Table of electron affinity, mean nearest-neighbour distance, minimum direct gap and layer spacing for sheets that contain antimony

Calculations with r2SCAN+rVV10 in VASP gave the electron affinity, mean nearest-neighbour distance, minimum direct gap and layer spacing shown below for 8 sheets that contain antimony.

```
crystal                    form  electron affinity (eV)  mean nearest-neighbour distance (Å)  minimum direct gap (eV)  layer spacing (Å)
GeSnSb4Te8             2 layers                    4.25                                3.001                     0.55             13.911
Ge2Sb2S5    parallel, S over Sb                    4.78                                2.668                     0.66             15.678
Sb4Se3S3               2 layers                    4.93                                2.646                     0.75              9.552
Sb4Te3Se3              2 layers                    4.74                                2.867                     0.41             10.172
Ge2Sb2Se5              2 layers                    4.61                                2.788                     0.43             16.187
PbSb2Te4               2 layers                    4.29                                3.087                     0.62             14.187
BiSbTeSe2              2 layers                    4.71                                2.902                     0.91              9.939
SnSb2Te4               2 layers                    4.23                                3.058                     0.55             14.088
```

Sorting by mean nearest-neighbour distance shows a tendency: a larger mean nearest-neighbour distance is usually paired with a smaller electron affinity. The tendency does not hold for Sb4Te3Se3 and Ge2Sb2Se5. Although Sb4Te3Se3 has the larger mean nearest-neighbour distance, 2.867 Å against 2.788 Å, its electron affinity of 4.74 eV is larger than the 4.61 eV of Ge2Sb2Se5. The extremes of electron affinity are 4.93 eV for Sb4Se3S3 and 4.23 eV for SnSb2Te4. For the 4 crystals that contain selenium, the mean electron affinity is 4.75 eV, compared with 4.39 eV for the others.